Mean nearest-neighbour distance, Poisson's ratio, Young's modulus and net spin moment per atom computed for a set of crystals that contain chromium

Computed values of the mean nearest-neighbour distance, Poisson's ratio, Young's modulus and net spin moment per atom are given for 6 crystals that contain chromium. We used rVV10 within the unnamed code.

| crystal | structure | mean nearest-neighbour distance (Å) | Poisson's ratio | Young's modulus (GPa) | net moment per atom (μB) |
|---|---|---|---|---|---|
| VCrTe4 | P-3m1 | 2.73 | 0.320 | 42 | 0.61 |
| Cr2SiGeSe6 | R3 | 2.41 | 0.277 | 51 | 0.60 |
| Cr2SiGeS6 | R3 | 2.27 | 0.273 | 59 | 0.60 |
| Cr2SiGeTe6 | R3 | 2.60 | 0.269 | 44 | 0.60 |
| CrCoCuS4 | P222 | 2.19 | 0.299 | 38 | 0.28 |
| CrCo2S4 | P-42m | 2.17 | 0.315 | 41 | 0.26 |

A larger mean nearest-neighbour distance usually goes with a larger net spin moment per atom in this set.